This table holds calculated Poisson's ratio, elastic constant C12, band gap and shear modulus for 6 crystals that contain gold. The method is PBEsol, and the program is ABINIT.

| crystal | Poisson's ratio | C12 (GPa) | band gap (eV) | shear modulus (GPa) |
|---|---|---|---|---|
| CsAu (CsCl type) | 0.2716 | 11.60 | 0.78 | 8.17 |
| MgAu (CsCl type) | 0.3457 | 84.38 | 0.00 | 31.91 |
| ZnAu (CsCl type) | 0.4196 | 139.91 | 0.00 | 24.41 |
| LuAu (CsCl type) | 0.3266 | 84.08 | 0.00 | 42.02 |
| Li3AuO (Pm-3m) | 0.2359 | 38.54 | 0.83 | 36.37 |
| Na3AuO (Pm-3m) | 0.2390 | 17.29 | 1.00 | 21.77 |

Crystals with a larger band gap mostly have a lower Poisson's ratio. Li3AuO and Na3AuO are one counterexample. The band gap of Na3AuO (1.00 eV) is larger than that of Li3AuO (0.83 eV), but the Poisson's ratio of Na3AuO (0.2390) is higher than that of Li3AuO (0.2359).